Computed values for crystals of space group P4/mmm that contain arsenic: densities

Using VASP with PBE, the densities were calculated for 6 crystals of space group P4/mmm that contain arsenic, and the results are gathered in the table. The mean atomic mass is not a calculated result but follows directly from the chemical formula.

| crystal | mean atomic mass (u) | density (g/cm³) |
|---|---|---|
| Sn2AsSe | 97.8 | 6.7 |
| ScAsSe4 | 72.6 | 5.2 |
| Sc2As3Se3 | 68.9 | 3.4 |
| Zn3As | 67.8 | 6.7 |
| Ca3As | 48.8 | 1.8 |
| Al5As | 35.0 | 2.2 |

Looking down the table, the crystals with a higher mean atomic mass mostly show a higher density as well. Still, there are departures from the trend, such as ScAsSe4 and Zn3As. Here ScAsSe4 has the higher mean atomic mass, at 72.6 u against 67.8 u, while its density is lower, at 5.2 g/cm³ against 6.7 g/cm³. Density is mean atomic mass divided by volume per atom, so ScAsSe4 can be less dense than Zn3As despite its heavier atoms. Those atoms simply take up more room, at 23.4 Å³ per atom compared with 16.8 Å³. Although Sc2As3Se3 and Zn3As are almost identical in mean atomic mass (68.9 u versus 67.8 u), they differ noticeably in density (3.4 g/cm³ versus 6.7 g/cm³).